### Table of lattice parameter a, density of states near the Fermi level and formation energy for crystals of space group P-3m1 that contain oxygen

We calculated the lattice parameter a, density of states near the Fermi level and formation energy of 9 crystals of space group P-3m1 that contain oxygen. The method was rev-vdW-DF2. The program was VASP 6.6.1. The results are collected in the table below. The mean atomic mass was not computed by the program. It is simply worked out from the formula.

```json
[
  {"crystal": "Mn2Ge2O5", "a (Å)": 2.869, "DOS within 0.2 eV of the Fermi level (states/eV per atom)": 0.46, "mean atomic mass (u)": 37, "formation energy (eV/atom)": -1.330},
  {"crystal": "V2Ge2O5", "a (Å)": 2.882, "DOS within 0.2 eV of the Fermi level (states/eV per atom)": 0.45, "mean atomic mass (u)": 36, "formation energy (eV/atom)": -1.728},
  {"crystal": "MoO2", "a (Å)": 2.901, "DOS within 0.2 eV of the Fermi level (states/eV per atom)": 0.53, "mean atomic mass (u)": 43, "formation energy (eV/atom)": -1.764},
  {"crystal": "Cr2Ge2O5", "a (Å)": 2.924, "DOS within 0.2 eV of the Fermi level (states/eV per atom)": 0.52, "mean atomic mass (u)": 37, "formation energy (eV/atom)": -1.439},
  {"crystal": "Ge2As2O5", "a (Å)": 3.271, "DOS within 0.2 eV of the Fermi level (states/eV per atom)": 0.06, "mean atomic mass (u)": 42, "formation energy (eV/atom)": -0.819},
  {"crystal": "Ge2Sb2O5", "a (Å)": 3.464, "DOS within 0.2 eV of the Fermi level (states/eV per atom)": 0.09, "mean atomic mass (u)": 52, "formation energy (eV/atom)": -0.933},
  {"crystal": "Hg2Sb2O5", "a (Å)": 3.504, "DOS within 0.2 eV of the Fermi level (states/eV per atom)": 0.19, "mean atomic mass (u)": 81, "formation energy (eV/atom)": -0.714},
  {"crystal": "Ge2Bi2O5", "a (Å)": 3.542, "DOS within 0.2 eV of the Fermi level (states/eV per atom)": 0.08, "mean atomic mass (u)": 71, "formation energy (eV/atom)": -0.974},
  {"crystal": "Sn2Sb2O5", "a (Å)": 3.555, "DOS within 0.2 eV of the Fermi level (states/eV per atom)": 0.12, "mean atomic mass (u)": 62, "formation energy (eV/atom)": -1.036}
]
```

Let us start with the density of states near the Fermi level. MoO2 has the highest density of states near the Fermi level in the table, at 0.53 states/eV per atom. Ge2As2O5 has the lowest, at 0.06 states/eV per atom. The density of states near the Fermi level and the formation energy tend to move in opposite directions. Where the density of states near the Fermi level is higher, the formation energy is usually lower. A few crystals may not follow this. Not every crystal follows this trend. Compare Hg2Sb2O5 with Ge2Bi2O5. Hg2Sb2O5 has the higher density of states near the Fermi level of the two, 0.19 states/eV per atom against 0.08 states/eV per atom. Yet its formation energy is higher, -0.714 eV/atom against -0.974 eV/atom. Consider Ge2As2O5 0.06 states/eV per atom, Ge2Sb2O5 0.09 states/eV per atom, Ge2Bi2O5 0.08 states/eV per atom. From one crystal to the next, one element moves down its group. The density of states near the Fermi level goes up at some steps and down at others.